Calculated density and volume per atom of crystals of space group I-42m

Below are 8 crystals of space group I-42m with their density and volume per atom. The values come from r2SCAN calculations run in the unnamed plane-wave code. The mean atomic mass is not a calculated result. It follows from the chemical formula.

```
crystal,density (g/cm³),volume per atom (Å³),mean atomic mass (u)
Cd3HgTe4,6.162,35.3,131.0
In4Bi3P,6.653,34.9,139.6
BeHg3Te4,7.351,31.7,140.1
Al3GaSb4,4.514,29.3,79.7
Ga3InAs4,5.373,24.1,78.0
SbS4,3.508,23.7,50.0
Cu2ZnSnSe4,5.635,23.1,78.4
Ga4AsN3,5.998,13.7,49.5
```

Among these crystals, Cd3HgTe4 has the largest volume per atom (35.3 Å³) and Ga4AsN3 the smallest volume per atom (13.7 Å³). The volume per atom mostly follows the mean atomic mass. A higher mean atomic mass usually comes with a larger volume per atom. BeHg3Te4 and Cd3HgTe4 go against this. Although BeHg3Te4 has the higher mean atomic mass of the two (140.1 u and 131.0 u), its volume per atom of 31.7 Å³ is smaller than the 35.3 Å³ of Cd3HgTe4. Splitting the table helps here. The 3 crystals that contain gallium have a mean volume per atom of 22.4 Å³, the others one of 29.7 Å³.